For this exercise, 8 crystals of four elements were calculated with r2SCAN in VASP, and the table gives their band gap and effective hole mass.

| crystal | structure | band gap (eV) | hole mass (mₑ) |
|---|---|---|---|
| Li2ScAsS4 | C2/m | 1.81 | 0.7 |
| CsRbIn2Cl6 | F-43m | 1.73 | 0.7 |
| Al4InSb4P | I-4 | 1.49 | 0.2 |
| Mg5TeSe2S2 | Cm | 2.34 | 0.8 |
| Y3ScAl2N6 | Pmmm | 0.91 | 0.4 |
| MgAg2SnS4 | Ama2 | 0.77 | 0.5 |
| ZnH2SO5 | P-1 | 5.18 | 1.8 |
| Ga5InAs5P | Cm | 0.87 | 0.1 |

As a rule, the band gap and the effective hole mass rise together here, although the rule need not hold for every pair. Check Al4InSb4P and MgAg2SnS4 for yourself. Al4InSb4P has the larger band gap (1.49 eV, against 0.77 eV for MgAg2SnS4), yet its effective hole mass (0.2 mₑ) is smaller than that of MgAg2SnS4 (0.5 mₑ). Splitting the table helps: the 4 crystals that contain sulfur average 2.52 eV in band gap, while the others average 1.25 eV.